Band gaps in a set of crystals of space group P-4m2

What follows is a table of band gaps for 6 crystals of space group P-4m2, computed with G0W0@PBEsol in VASP. For the structures themselves, a prior relaxation with r2SCAN was used. Mean atomic masses are taken from the formulas rather than calculated.

```
crystal  mean atomic mass (u)  band gap (eV)
B2PN                    16.65          1.327
Zn3CdO4                 46.57          1.023
TiSnS4                  49.14          1.448
ZrSnS4                  56.36          1.793
HfSnS4                  70.91          1.980
PtSnS4                  73.67          2.116
```

In general, a higher mean atomic mass comes with a larger band gap in this table. Compare Zn3CdO4 with B2PN: Zn3CdO4 has the higher mean atomic mass, 46.57 u against 16.65 u, while its band gap of 1.023 eV is smaller than the 1.327 eV of B2PN. The band gap goes up steadily along TiSnS4 1.448 eV, ZrSnS4 1.793 eV, HfSnS4 1.980 eV, as one element moves down its group. For Zn3CdO4 the band gap is 1.023 eV, the smallest in the set, whereas PtSnS4 reaches 2.116 eV, the largest.